The elastic constant C12, volume per atom, shear modulus and elastic constant C44 of 8 crystals with the antifluorite structure were obtained from r2SCAN calculations run in VASP 6.6.1, and the results are tabulated here.

| crystal | C12 (GPa) | volume per atom (Å³) | shear modulus (GPa) | C44 (GPa) |
|---|---|---|---|---|
| Al2Ru | 107 | 16.43 | 44.82 | 44.65 |
| Cd2C | 49 | 16.64 | 38.74 | 24.85 |
| Al2Pd | 100 | 17.12 | 38.46 | 43.07 |
| Ga2Pd | 103 | 17.30 | 16.41 | 20.50 |
| Rh2Sb | 133 | 17.95 | 56.69 | 51.05 |
| Mg2Cu | 34 | 20.15 | 13.46 | 9.20 |
| Mg2Pd | 43 | 20.46 | 20.82 | 16.90 |
| In2Pd | 73 | 21.88 | 27.03 | 28.47 |

Crystals with a higher elastic constant C44 mostly had a higher shear modulus as well. One counterexample was Al2Pd, whose elastic constant C44 of 43.07 GPa was higher than that of Cd2C, at 24.85 GPa. Its shear modulus, 38.46 GPa, was nevertheless lower than the 38.74 GPa found for Cd2C. Of the crystals in the table, Rh2Sb had the highest elastic constant C44, at 51.05 GPa, and Mg2Cu the lowest, at 9.20 GPa. The elastic constant C44 showed no steady trend down the group in the series Al2Pd 43.07 GPa, Ga2Pd 20.50 GPa, In2Pd 28.47 GPa.